The table lists the band gap and formation energy of 13 crystals that contain zinc, calculated with PBEsol in VASP 6.6.1.

```
crystal	structure	band gap (eV)	formation energy (eV/atom)
MgZnSn2As4	Ama2	0.0	-0.173
Th2Zn17	R-3m	0.0	-0.233
ZnAlGa	R-3m	0.0	0.041
ZnCoPb2Se4	P4/mmm	0.0	-0.108
ScZn2Ge2	I4/mmm	0.0	-0.236
MgZn2Cd3O6	P31m	0.3	-1.413
CaZn2CdO4	Amm2	0.8	-1.684
MgZnCdO3	C2/m	0.9	-1.701
ZnSiO3	Cm	1.0	-2.077
MgZn3Te4	P-43m	1.3	-0.490
MgZnCd2S4	Amm2	1.8	-0.820
Zn4SeS3	Cm	1.8	-0.766
ZnBe3O4	Amm2	3.5	-2.384
```

Crystals with a larger band gap tend to have a lower formation energy. Compared with MgZnCdO3, Zn4SeS3 has a larger band gap (1.8 eV against 0.9 eV) but a higher formation energy (-0.766 eV/atom against -1.701 eV/atom), contrary to the trend. Crystals that contain oxygen, 5 in number, average -1.852 eV/atom in formation energy, while the remainder average -0.348 eV/atom.